Listed are 8 crystals of space group P-62m that contain iridium and their density and lattice parameter a. The calculations used r2SCAN and were carried out in VASP.

| crystal | density (g/cm³) | a (Å) |
|---|---|---|
| LaCdIr | 10.7 | 7.5950 |
| ThAlIr | 12.1 | 7.1806 |
| NiIrSi | 12.7 | 5.8691 |
| ThInIr | 13.1 | 7.6527 |
| ThZnIr | 13.2 | 7.3004 |
| ThCdIr | 13.2 | 7.5846 |
| ThGaIr | 13.3 | 7.2300 |
| HfIrSi | 14.1 | 6.4152 |

ThInIr has the largest lattice parameter a in the table, 7.6527 Å. The smallest lattice parameter a belongs to NiIrSi, at 5.8691 Å. Knowing the lattice parameter a of a crystal here says little about its density. The lattice parameter a of LaCdIr is 7.5950 Å, close to the 7.5846 Å of ThCdIr. The density, however, is 10.7 g/cm³ for LaCdIr and 13.2 g/cm³ for ThCdIr.